The table lists the mean nearest-neighbour distance and energy above the bulk of 11 single layers, calculated with HSE06+D3 in VASP 6.6.1.

```
crystal    mean nearest-neighbour distance (Å)  energy above the bulk (J/m²)
HfW2O8                                  1.7885                         0.427
Mo4Se7S                                 2.4650                         0.341
BiSe2                                   2.5639                         0.316
SbSe2                                   2.4889                         0.267
InSbS                                   2.6154                         0.212
AsSe2                                   2.3621                         0.200
InS                                     2.5183                         0.195
FeSn2C6N6                               1.3433                         0.192
Al2Se5                                  2.4047                         0.186
NbBr2O                                  2.2075                         0.175
InBr3                                   2.6910                         0.126
```

Among these crystals, the energy above the bulk is highest for HfW2O8 (0.427 J/m²) and lowest for InBr3 (0.126 J/m²). The energy above the bulk does not follow the mean nearest-neighbour distance in any clear way for these crystals.